**Crystals of space group Cmc2_1: formation energy and density**

The data set covers 15 crystals of space group Cmc2_1. For each crystal it gives formation energy and density, calculated with SevenNet-0+D3(BJ) using SevenNet 0.13.0.

```
crystal    formation energy (eV/atom)  density (g/cm³)
Li4GeS3O                        -1.34              2.5
Li2SiO3                         -2.64              2.5
Si2N2O                          -1.75              2.8
AlHO2                           -2.41              3.1
Li2GeO3                         -2.08              3.5
MgZrTiO5                        -3.13              4.0
Li2SnO3                         -1.89              4.2
Sc2ZrSiO7                       -3.14              4.3
Ge2N2O                          -0.65              4.5
Sc2ZrGeO7                       -2.88              4.7
MgZn2O3                         -1.90              4.7
GaInSeS2                        -0.68              4.7
Sc2ZrHfO7                       -3.33              5.5
Zn2CdO3                         -1.34              6.0
ZnCd2O3                         -1.19              6.3
```

No clear trend links formation energy and density in these data. The series Li2SiO3 -2.64 eV/atom, Li2GeO3 -2.08 eV/atom, Li2SnO3 -1.89 eV/atom replaces one element by the next one down its group. Each step raises the formation energy. The mean formation energy is -3.12 eV/atom for the 4 crystals that contain zirconium. For the remaining crystals it is -1.62 eV/atom.